Crystals of space group P4/mmm: computed elastic constant C11 and maximum zone-centre phonon frequency without LO shift

We calculated elastic constant C11 and maximum zone-centre phonon frequency without LO shift for 16 crystals of space group P4/mmm with CHGNet 0.3.0 in the chgnet package, and the results are collected in the table below.

\begin{tabular}{lrr}
\hline
crystal & C11 (GPa) & max. phonon at Γ, no LO shift (cm⁻¹) \\
\hline
TaAu & 212.83 & 117.6 \\
CuAu & 164.40 & 138.0 \\
CoSnPF & 43.21 & 251.1 \\
CuSnPF & 71.93 & 288.6 \\
CdCoO2 & 227.98 & 399.8 \\
Ba2BiSbO6 & 224.46 & 543.9 \\
Ba2VFeO6 & 210.23 & 577.4 \\
Sr2TiMnO6 & 213.44 & 591.5 \\
Ba2TaFeO6 & 257.48 & 616.0 \\
Ba2VNiO6 & 196.54 & 618.8 \\
Sr2ZrMnO6 & 240.40 & 620.5 \\
Ba2NbFeO6 & 247.82 & 643.7 \\
Sr3HfNb2O9 & 275.18 & 684.9 \\
La2TiFeO6 & 240.03 & 685.0 \\
Ba2NbBiO6 & 227.86 & 694.8 \\
LaZr2CuO6 & 269.18 & 728.4 \\
\hline
\end{tabular}

Sorting by maximum zone-centre phonon frequency without LO shift mostly sorts by elastic constant C11 as well: crystals with a higher maximum zone-centre phonon frequency without LO shift generally show a higher elastic constant C11. Ba2VNiO6 goes against this: its maximum zone-centre phonon frequency without LO shift is higher than that of CdCoO2 (618.8 cm⁻¹ against 399.8 cm⁻¹), yet its elastic constant C11 is lower (196.54 GPa against 227.98 GPa).

Taking the 12 crystals that contain oxygen as one group, their mean maximum zone-centre phonon frequency without LO shift is 617.1 cm⁻¹, while the rest of the table averages 198.8 cm⁻¹. LaZr2CuO6 comes out on top for maximum zone-centre phonon frequency without LO shift with 728.4 cm⁻¹, while TaAu sits at the bottom with 117.6 cm⁻¹. The series Ba2VFeO6 577.4 cm⁻¹, Ba2NbFeO6 643.7 cm⁻¹, Ba2TaFeO6 616.0 cm⁻¹ swaps one element for the next one down its group, but the maximum zone-centre phonon frequency without LO shift goes up at some steps and down at others.